Films that contain tellurium: mean nearest-neighbour distance, surface energy and band gap

Calculations with PBE in VASP gave the mean nearest-neighbour distance, surface energy and band gap of the 7 films that contain tellurium listed here.

```
crystal,crystal structure,film,mean nearest-neighbour distance (Å),surface energy (J/m²),band gap (eV)
Sn2TeS(11-20),R-3m,8.5 Å,2.7497,0.1,0.892
Sn3TeSe2(11-20),P-3m1,4.4 Å,2.8089,0.1,1.168
Cd2TeS(11-20),R3m,8.9 Å,2.5981,0.2,1.387
Te5Se(100),C2,5.8 Å,2.9732,0.3,0.226
MgPbTeSe(11-20),R3m,4.3 Å,2.6978,0.2,1.902
BiSbTe2Se(010),Cm,6.4 Å,2.8192,0.3,0.000
MgCdTe2(11-20),R3m,7.0 Å,2.7851,0.3,1.845
```

Crystals with a larger mean nearest-neighbour distance mostly had a smaller band gap. Sn3TeSe2(11-20) and Sn2TeS(11-20) did not follow this tendency. Sn3TeSe2(11-20) had the larger mean nearest-neighbour distance of the two (2.8089 Å against 2.7497 Å), but its band gap of 1.168 eV was larger than the 0.892 eV of Sn2TeS(11-20).